### Crystals of space group P2/m: lattice parameter b and formation energy

The table below lists the lattice parameter b and formation energy of 8 crystals of space group P2/m, as calculated with PBE+D3(BJ) in GPAW. It should be kept in mind that the mean atomic mass follows from the formula alone and is not a computed result.

| crystal | b (Å) | mean atomic mass (u) | formation energy (eV/atom) |
|---|---|---|---|
| Bi4Te3S3 | 4.186 | 131.49 | −0.312 |
| HfTeSe | 3.789 | 128.35 | −1.065 |
| HfSnSe4 | 3.753 | 102.18 | −0.800 |
| ZrSnSe4 | 3.764 | 87.64 | −0.803 |
| TiSnSe4 | 3.636 | 80.41 | −0.683 |
| Hf3TiS8 | 3.556 | 69.98 | −1.621 |
| Zr3TaS8 | 3.538 | 59.26 | −1.541 |
| NbAlAs2Cl2 | 3.009 | 56.77 | −0.499 |

On the whole, crystals with a larger lattice parameter b also have a higher mean atomic mass. Consider, as a counterexample, ZrSnSe4 and HfSnSe4. The lattice parameter b is 3.764 Å for ZrSnSe4 and 3.753 Å for HfSnSe4, whereas the mean atomic mass is 87.64 u and 102.18 u, so the mean atomic mass of ZrSnSe4 is lower despite its larger lattice parameter b.

The crystals HfTeSe and ZrSnSe4 have nearly the same lattice parameter b (3.789 Å and 3.764 Å) but clearly different mean atomic masses (128.35 u and 87.64 u). Along TiSnSe4 3.636 Å, ZrSnSe4 3.764 Å, HfSnSe4 3.753 Å, where one element is replaced by the next one down its group, the lattice parameter b follows no steady direction.